**Maximum atomic spin moment and distance to the site's neighbours of carbon-doped crystals**

Listed below are the maximum atomic spin moment and distance to the site's neighbours of 8 carbon-doped crystals. All values were obtained from PBEsol calculations in VASP 6.6.1.

| crystal | crystal structure | defect | max. spin moment of an atom (μB) | mean distance to neighbours (Å) |
|---|---|---|---|---|
| BN | – | C-doped, sheet, cell of 32 atoms | 0.276 | 1.5101 |
| LaBN2 | P-1 | C-doped, cell of 24 atoms | 0.314 | 1.5118 |
| Si3Ge3N8 | Cc | C-doped, cell of 28 atoms | 0.370 | 1.8551 |
| GaAlN2 | P3m1 | C-doped, cell of 36 atoms | 0.228 | 1.9520 |
| AlN | zinc blende | C-doped, cell of 32 atoms | 0.260 | 1.9541 |
| GaAl3N4 | P-43m | C-doped, cell of 32 atoms | 0.248 | 1.9567 |
| Li4PH | I4_1/a | C-doped, cell of 24 atoms | 0.314 | 2.2212 |
| SrMg2N2 | P4mm | C-doped, cell of 40 atoms | 0.289 | 2.3360 |

With 2.3360 Å, the distance to the site's neighbours of C-doped SrMg2N2 is the largest in the set. With 1.5101 Å, that of C-doped BN is the smallest. In this set of crystals, the distance to the site's neighbours does not follow the maximum atomic spin moment in any clear way.